Each row is one of 13 crystals that contain tantalum, with its calculated minimum direct gap and effective hole mass. The method was LDA, and the program was GPAW.

```
crystal	minimum direct gap (eV)	hole mass (mₑ)
Ba2TaAsO6 (Fm-3m)	2.2	0.330
LaTaSn2O6 (Fm-3m)	1.2	0.437
Ca2ScTaO6 (P4/mmm)	1.9	0.711
TaNbH2O6 (R32)	2.5	0.747
TaFeSb (half-Heusler)	1.6	0.904
Ca2TaAlO6 (P4/mmm)	2.3	1.173
Ta2Zn4O9 (P-3c1)	3.0	1.456
TaAgO3 (R-3c)	1.7	1.602
Ta2O5 (Pmm2)	2.6	1.842
Ca2TaAlO6 (I4/m)	4.1	1.887
Ta2O5 (Cm)	3.1	2.219
YTaSiGeO8 (I-4m2)	3.8	2.440
YTaO4 (I-4m2)	3.0	2.807
```

Where the minimum direct gap is larger, the effective hole mass is mostly larger too. TaNbH2O6 and TaAgO3 go against this. TaNbH2O6 has the larger minimum direct gap (2.5 eV against 1.7 eV) but the smaller effective hole mass (0.747 mₑ against 1.602 mₑ). A further exception: Ba2TaAsO6 has a larger minimum direct gap than TaFeSb (2.2 eV vs. 1.6 eV), but its effective hole mass is smaller (0.330 mₑ vs. 0.904 mₑ). At the top for minimum direct gap stands Ca2TaAlO6 (I4/m), with 4.1 eV. At the bottom stands LaTaSn2O6, with 1.2 eV.